In a series of UPET 0.3.1 calculations with PET-OMat-S, the substitution energy and change in volume per atom were determined for 17 selenium-doped crystals, and the table summarizes the outcome.

<table>
<tr><th>crystal</th><th>crystal structure</th><th>defect</th><th>substitution energy (eV)</th><th>change in volume (%)</th></tr>
<tr><td>ZrSi2Ge3N8</td><td>R-3m</td><td>Se-doped, cell of 28 atoms</td><td>2.99</td><td>6.8</td></tr>
<tr><td>Zn2PN3</td><td>Cmc2_1</td><td>Se-doped, cell of 36 atoms</td><td>2.63</td><td>4.6</td></tr>
<tr><td>AgP2</td><td>P2_1/c</td><td>Se-doped, cell of 24 atoms</td><td>0.49</td><td>2.3</td></tr>
<tr><td>AlIn2AsP2</td><td>P3m1</td><td>Se-doped, cell of 24 atoms</td><td>-0.15</td><td>1.9</td></tr>
<tr><td>NaCl</td><td>Immm</td><td>Se-doped, +0.75% biaxial strain in the (110) plane, cell of 32 atoms</td><td>3.40</td><td>1.6</td></tr>
<tr><td>V5S4</td><td>I4/m</td><td>Se-doped, cell of 27 atoms</td><td>0.74</td><td>1.1</td></tr>
<tr><td>Hf2S</td><td>P6_3/mmc</td><td>Se-doped, cell of 24 atoms</td><td>0.84</td><td>1.1</td></tr>
<tr><td>ZnGaPS</td><td>R3m</td><td>Se-doped, cell of 28 atoms</td><td>0.24</td><td>1.0</td></tr>
<tr><td>Ga5As3P2</td><td>R3m</td><td>Se-doped, cell of 30 atoms</td><td>-0.09</td><td>0.8</td></tr>
<tr><td>GaIn4As5</td><td>R3m</td><td>Se-doped, cell of 40 atoms</td><td>-0.39</td><td>0.8</td></tr>
<tr><td>La2Sb2TeS</td><td>P4/nmm</td><td>Se-doped, cell of 24 atoms</td><td>0.21</td><td>0.7</td></tr>
<tr><td>In2S3</td><td>R-3c</td><td>Se-doped, cell of 40 atoms</td><td>0.17</td><td>0.7</td></tr>
<tr><td>In4As3P</td><td>R3m</td><td>Se-doped, cell of 32 atoms</td><td>-0.54</td><td>0.7</td></tr>
<tr><td>NaSrAs</td><td>P-62m</td><td>Se-doped, cell of 27 atoms</td><td>-0.98</td><td>0.6</td></tr>
<tr><td>ZnGeAs2</td><td>I-42d</td><td>Se-doped, +3% biaxial strain in the (001) plane, cell of 32 atoms</td><td>-0.14</td><td>0.6</td></tr>
<tr><td>Al2AsP</td><td>R3m</td><td>Se-doped, +1.5% biaxial strain in the (0001) plane, cell of 28 atoms</td><td>-0.22</td><td>0.1</td></tr>
<tr><td>CuAgAs2Te2</td><td>Pmn2_1</td><td>Se-doped, cell of 24 atoms</td><td>-0.21</td><td>-1.5</td></tr>
</table>

The substitution energy of Se-doped NaCl, 3.40 eV, is the highest in the set, whereas that of Se-doped NaSrAs, -0.98 eV, is the lowest. The change in volume per atom and the substitution energy broadly rise together: crystals whose change in volume per atom is larger usually also have a higher substitution energy. Not all crystals follow the trend, as Se-doped AlIn2AsP2 and Se-doped ZnGaPS show. The change in volume per atom is larger for Se-doped AlIn2AsP2 (1.9 % versus 1.0 %), but the substitution energy of Se-doped AlIn2AsP2, -0.15 eV, is lower than that of Se-doped ZnGaPS, 0.24 eV. If only the 8 crystals that contain arsenic are considered, the average substitution energy is -0.34 eV, whereas the other crystals give an average of 1.30 eV.

Each defect is taken as neutral, and its energy is counted for atoms exchanged with the pure elements.